Here the volume per atom and band gap of 11 crystals of space group Cm that contain tellurium are shown. Each value was calculated in VASP, with r2SCAN as the method.

```
crystal,volume per atom (Å³),band gap (eV)
Cu2HgGeTeS3,21.934,0.203
GaAgTeSe,23.422,0.000
TiSn3TeSe3S4,25.549,0.000
Cu3SbTe3S,25.555,0.000
Ge2Sn2TeSe3,27.052,0.464
Cd2Pb3TeSe4,27.932,0.609
Cd3Pb9Te6SeS5,29.166,0.894
Ge2SnTe3,29.730,0.575
BeCd4Te3Se2,29.804,1.087
Pb6Te3Se2S,31.601,0.894
Cd6HgTe6Se,34.319,0.779
```

It can be seen that band gap and volume per atom mostly rise together: the crystals with a larger band gap usually have a larger volume per atom. An exception to this tendency is formed by Cu2HgGeTeS3 and TiSn3TeSe3S4. The band gap of Cu2HgGeTeS3 is larger (0.203 eV against 0.000 eV), yet its volume per atom (21.934 Å³) is smaller than that of TiSn3TeSe3S4 (25.549 Å³). A second case of this kind is given by BeCd4Te3Se2 and Cd6HgTe6Se. The band gap is 1.087 eV for BeCd4Te3Se2 and 0.779 eV for Cd6HgTe6Se, so it is larger for BeCd4Te3Se2. The volume per atom, however, is 29.804 Å³ for BeCd4Te3Se2 and 34.319 Å³ for Cd6HgTe6Se, which means that it is smaller for BeCd4Te3Se2.